We ran r2SCAN in VASP 6.6.1 on 15 crystals of space group P4/mmm that contain oxygen. What came out is the minimum direct gap, volume per atom and density you see in the table. Don't count the mean atomic mass as a result. It comes from the formula alone.

| crystal | mean atomic mass (u) | minimum direct gap (eV) | volume per atom (Å³) | density (g/cm³) |
|---|---|---|---|---|
| Ca2ScNbO6 | 31.40 | 1.76 | 12.9 | 4.0 |
| CaSc2HfO6 | 40.45 | 2.07 | 12.4 | 5.4 |
| BaSc2ZrO6 | 41.45 | 1.67 | 13.0 | 5.3 |
| MoTe3O12 | 41.92 | 0.73 | 13.3 | 5.2 |
| CsLaTi2O6 | 46.35 | 2.12 | 12.6 | 6.1 |
| HfTiO4 | 48.39 | 1.83 | 10.0 | 8.1 |
| Sr3ZrSn2O9 | 49.03 | 3.04 | 13.7 | 5.9 |
| W2TeO9 | 53.27 | 1.92 | 13.6 | 6.5 |
| BaTi2PbO6 | 53.63 | 2.28 | 12.4 | 7.2 |
| BaSr2Sn3O9 | 54.18 | 2.67 | 13.7 | 6.6 |
| Sr3ZrHf2O9 | 57.00 | 4.38 | 14.0 | 6.8 |
| Ba2TaGaO6 | 62.13 | 2.10 | 13.3 | 7.7 |
| RbLaTa2O7 | 63.48 | 2.95 | 15.4 | 6.8 |
| TiPbSO2 | 63.83 | 0.39 | 15.3 | 6.9 |
| Ba2YTaO6 | 64.05 | 1.03 | 15.3 | 7.0 |

- Now compare the density with the mean atomic mass. A higher density mostly comes with a higher mean atomic mass.
- But look at HfTiO4 and RbLaTa2O7. HfTiO4 has the higher density, 8.1 g/cm³ against 6.8 g/cm³. Yet its mean atomic mass is lower: 48.39 u against 63.48 u.
- Density is mean atomic mass divided by volume per atom. RbLaTa2O7 has the heavier atoms. But its atoms take 15.4 Å³ each, and those of HfTiO4 take 10.0 Å³. The extra room more than makes up for the mass. That is why RbLaTa2O7 is less dense.
- Which crystal has the highest density? That's HfTiO4, at 8.1 g/cm³. The lowest belongs to Ca2ScNbO6, at 4.0 g/cm³.
- Average the density over the 3 crystals that contain scandium. You get 4.9 g/cm³. Over the rest, 6.7 g/cm³.